We look at 7 crystals of four elements. Their density and mean nearest-neighbour distance were calculated with LDA+U. The code was GPAW. Mean atomic mass comes from the formula alone. No calculation is needed.

| crystal | structure | density (g/cm³) | mean nearest-neighbour distance (Å) | mean atomic mass (u) |
|---|---|---|---|---|
| AlGaCu2O4 | P-3m1 | 5.8 | 1.8579 | 35.97 |
| Y2VPO8 | I-4m2 | 4.4 | 1.7274 | 32.31 |
| Ba2NiWO6 | Fm-3m | 8.1 | 2.1067 | 61.32 |
| ScGaCu2O4 | P-3m1 | 5.5 | 1.8668 | 38.22 |
| Ba2ZnWO6 | Fm-3m | 8.0 | 2.1120 | 61.99 |
| ScGaCu2O4 | P-6m2 | 5.5 | 1.8680 | 38.22 |
| GaInCu2O4 | P-3m1 | 6.5 | 1.8825 | 46.95 |

As a rule, a higher mean atomic mass comes with a higher density. The rule is not strict. ScGaCu2O4 (P-3m1) and AlGaCu2O4 are one exception. The mean atomic mass of ScGaCu2O4 (P-3m1) is higher (38.22 u against 35.97 u). But its density is lower (5.5 g/cm³ against 5.8 g/cm³). ScGaCu2O4 (P-3m1) is less dense than AlGaCu2O4, although its atoms are heavier. The reason is volume. Each atom of ScGaCu2O4 (P-3m1) takes up 11.45 Å³, against 10.27 Å³ in AlGaCu2O4. Density is mean atomic mass over volume per atom, so this explains the difference fully. The highest density in the table belongs to Ba2NiWO6. The lowest belongs to Y2VPO8. Calculations of this kind leave one question open: can all these crystals be made? Some exist only on paper.